For this exercise we took 14 crystals of two elements and calculated their Fermi velocity, maximum atomic spin moment and degree of spin polarisation near the Fermi level with r2SCAN, using VASP. The results are in the table. All structures had been relaxed with PBE before we ran the calculations described here. Unlike the other columns, the mean atomic mass needed no calculation. We worked it out from the formula.

```
crystal,structure,mean atomic mass (u),mean Fermi velocity (×10⁵ m/s),max. spin moment of an atom (μB),degree of spin polarisation (%)
ErS,rock salt,99.7,0.70,2.44,93.11
SmCd,CsCl type,131.4,0.99,5.42,83.95
Mn3Ni,Cu3Au type,55.9,2.37,2.67,3.65
Ni3Pt,Fm-3m,92.8,3.26,0.77,71.80
CoRh,P3m1,80.9,3.36,2.08,27.07
Co2Pd,CdI2 type,74.8,3.80,1.99,65.42
FeB,Cmcm,33.3,3.81,1.98,48.43
FeCo3,C2/m,58.2,3.91,2.86,61.92
Co3Rh,Cu3Au type,69.9,4.11,2.06,62.87
Li3Fe,Cu3Au type,19.2,4.47,3.18,39.87
CoRh,WC type,80.9,4.47,2.13,50.02
CoCu2,CdI2 type,62.0,5.25,1.91,49.27
MnSn,P4/mmm,86.8,5.53,3.79,49.75
CoCu3,R-3m,62.4,5.75,1.93,38.41
```

As a rule, a higher degree of spin polarisation near the Fermi level went along with a higher mean atomic mass in this table. The rule was a tendency, and it had exceptions. The trend breaks for FeCo3 and CoRh (P3m1). Although the degree of spin polarisation near the Fermi level of FeCo3 is higher (61.92 %, compared with 27.07 % for CoRh (P3m1)), the mean atomic mass of FeCo3 is lower (58.2 u, compared with 80.9 u).

Likewise, Co2Pd had a higher degree of spin polarisation near the Fermi level than MnSn (65.42 % versus 49.75 %). Its mean atomic mass, however, was lower: we obtained 74.8 u for Co2Pd and 86.8 u for MnSn. The degree of spin polarisation near the Fermi level was highest for ErS at 93.11 % and lowest for Mn3Ni at 3.65 %.